# Calculated maximum atomic spin moment and gap between filled and empty levels of point defects in crystals that contain aluminium

The following 10 point defects in crystals that contain aluminium are listed with their maximum atomic spin moment and gap between filled and empty levels, as calculated with rSCAN in the program GPAW. The geometries come from an earlier relaxation with PBEsol.

| crystal | crystal structure | defect | max. spin moment of an atom (μB) | gap between filled and empty levels (eV) |
|---|---|---|---|---|
| Al2AsP | R3m | P vacancy, −1% biaxial strain in the (0001) plane, cell of 27 atoms | 0.07 | 0.000 |
| Al4GaInP6 | C222 | P vacancy (next to 4 Al), cell of 23 atoms | 0.08 | 0.000 |
| GaAl3N4 | P-43m | Si-doped, cell of 32 atoms | 0.21 | 0.000 |
| GaAlP2 | P3m1 | Al vacancy (site 2 of 3), cell of 35 atoms | 0.22 | 0.000 |
| AlGa2P3 | P3m1 | Al vacancy (site 1 of 2), cell of 35 atoms | 0.21 | 0.000 |
| AlP | Imm2 | P vacancy, −1% biaxial strain in the (110) plane, cell of 31 atoms | 0.10 | 0.086 |
| LiAlS2 | R3m | Pb-doped, cell of 28 atoms | 0.25 | 0.313 |
| Al3AsP2 | P3m1 | P interstitial, −1.2% biaxial strain in the (0001) plane, cell of 25 atoms | 0.24 | 0.355 |
| Al2GaN3 | P3m1 | Al vacancy (site 2 of 2), cell of 23 atoms | 0.27 | 0.372 |
| ScAlGa2O6 | R3 | 16.7% N | 0.29 | 1.136 |

As a rule, the crystals with the larger maximum atomic spin moment are also those whose gap between filled and empty levels is larger. The trend does not hold everywhere. Compared with the P vacancy in AlP, the Al vacancy in GaAlP2 has a larger maximum atomic spin moment (0.22 μB against 0.10 μB), but its gap between filled and empty levels is smaller (0.000 eV against 0.086 eV). Among these crystals, the maximum atomic spin moment is largest for ScAlGa2O6 with 16.7% N and smallest for the P vacancy in Al2AsP, at 0.29 μB and 0.07 μB respectively.